For 11 point defects in crystals that contain zirconium, the defect formation energy and outward shift of the neighbours have been calculated with MACE-MPA-0+D3(BJ), using MACE 0.3.16. The results are collected in the table below.

```
crystal     crystal structure                                      defect  defect formation energy (eV)  mean outward shift of neighbours (Å)
ZrSO                   P4/nmm                 S vacancy, cell of 23 atoms                          3.25                                   0.0
Ba2ZrSnO6               Fm-3m         Sn-on-Zr antisite, cell of 40 atoms                          5.45                                   0.0
ZrNCl                    R-3m                Cl vacancy, cell of 23 atoms                          3.61                                   0.0
Cs2ZrI3Br3                R3m  Cs vacancy (site 2 of 2), cell of 35 atoms                          3.78                                   0.0
ZrSnSeS3                 P3m1                Sn vacancy, cell of 23 atoms                          3.69                                   0.0
ZrHfSi2O8               I-4m2  Si vacancy (site 1 of 2), cell of 35 atoms                         14.74                                   0.0
ZrGeSn2O8                 I-4  Sn vacancy (4-fold site), cell of 23 atoms                         10.64                                   0.1
ZrSnSe2S2                P3m1                Sn vacancy, cell of 23 atoms                          3.04                                   0.1
Ba2ZrTiO6                Pmm2                Ti vacancy, cell of 39 atoms                         13.83                                   0.2
ZrCoBi           half-Heusler         Bi-on-Co antisite, cell of 24 atoms                          6.11                                   0.2
ZrSeS                    Imma                Se vacancy, cell of 23 atoms                          2.25                                   0.3
```

Within this set of crystals, the outward shift of the neighbours gives no reliable indication of the defect formation energy. The defect formation energy ranges from 2.25 eV for the Se vacancy in ZrSeS to 14.74 eV for the Si vacancy in ZrHfSi2O8. A distinction can be drawn between the 5 crystals that contain oxygen, with a mean defect formation energy of 9.58 eV, and the rest, with 3.75 eV.